**Comparing ionisation energy, surface energy and minimum direct gap among films that contain bismuth**

Below, 12 films that contain bismuth are compared by their ionisation energy, surface energy and minimum direct gap, each calculated with PBE as implemented in Quantum ESPRESSO 7.5.

```
crystal            crystal structure    film  ionisation energy (eV)  surface energy (J/m²)  minimum direct gap (eV)
CuBiTeSe(010)                 Pmc2_1   4.4 Å                   4.558                   0.11                      0.8
In2BiSb(11-20)                   R3m   4.8 Å                   4.602                   0.24                      1.2
BiSb3Te4S2(010)                   Cm   4.2 Å                   5.084                   0.12                      1.6
InAu2BiSb2(11-20)                R3m   4.6 Å                   4.510                   0.25                      0.6
BiAsO4(001)                   I4_1/a  11.9 Å                   7.287                   0.42                      2.6
SrBiBrO2(100)                   Cmcm  11.7 Å                   5.980                   0.78                      1.5
SrAuBi(11-20)               P6_3/mmc   9.8 Å                   3.836                   0.54                      0.3
AlBiO3(11-20)                    R3c   5.4 Å                   5.087                   0.72                      2.5
Bi2SeO2(100)                  I4/mmm   7.9 Å                   4.929                   0.39                      1.6
LaBiS3(11-20)                   P3m1   9.2 Å                   5.202                   0.23                      2.0
Li2ScBiS4(010)                  C2/m   7.6 Å                   5.658                   0.46                      2.4
InBiO3(100)                     Pnma  12.2 Å                   5.812                   0.64                      2.0
```

- There is a general trend for the minimum direct gap to be larger where the ionisation energy is higher.
- Not every crystal follows this pattern. Compare SrBiBrO2(100) and AlBiO3(11-20), whose ionisation energy values are 5.980 eV and 5.087 eV, respectively. Although the ionisation energy of SrBiBrO2(100) is higher, its minimum direct gap (1.5 eV) is smaller than that of AlBiO3(11-20) (2.5 eV).
- On average, the minimum direct gap comes to 2.0 eV for the 5 crystals that contain oxygen and to 1.3 eV for the others.
- Among these crystals, BiAsO4(001) has the largest minimum direct gap at 2.6 eV, while SrAuBi(11-20) has the smallest at 0.3 eV.